Table of point defects in crystals that contain lithium with change in volume per atom, density of states near the Fermi level and distance to the site's neighbours

For 12 point defects in crystals that contain lithium I ran PBE calculations in the unnamed code. The table gives the resulting change in volume per atom, density of states near the Fermi level and distance to the site's neighbours.

```
crystal     crystal structure                      defect  change in volume (%)  DOS within 0.4 eV of the Fermi level (states/eV per atom)  mean distance to neighbours (Å)
LiCo2O4                  P2/m                      25% Fe                 0.547                                                      0.548                           1.8803
LiInO                  P4/mmm   N-doped, cell of 24 atoms                 1.103                                                      0.226                           2.2126
Li2AuP               P6_3/mmc                      25% Mg                 1.448                                                      0.139                           2.5827
LiAl                    Fd-3m  Cu-doped, cell of 32 atoms                -0.663                                                      0.179                           2.6867
LiZnFe2As2               P4mm  Cu-doped, cell of 24 atoms                -0.827                                                      0.620                           2.6890
Li3Al2Pd3                Pmm2  Fe-doped, cell of 32 atoms                -0.395                                                      0.448                           2.7020
Li2MgCdAg4               R-3m  Al-doped, cell of 32 atoms                -1.474                                                      0.307                           2.7285
LiTi2Ag                  P4mm                      25% Hf                 4.146                                                      0.607                           3.0129
Li5Al4                   C2/m  Pb-doped, cell of 72 atoms                 1.042                                                      0.164                           3.0207
Li3Ag3Sn2                Pmm2  Bi-doped, cell of 32 atoms                 1.231                                                      0.268                           3.0288
Li7Pb2                   Cmmm  Cd-doped, cell of 36 atoms                -0.457                                                      0.225                           3.0844
Li2Mg                    Cmcm  Cd-doped, cell of 36 atoms                -0.939                                                      0.478                           3.1338
```

The density of states near the Fermi level does not track the change in volume per atom here, as far as I can see. The change in volume per atom is largest for LiTi2Ag with 25% Hf, with 4.146 %, and smallest for Al-doped Li2MgCdAg4, with -1.474 %.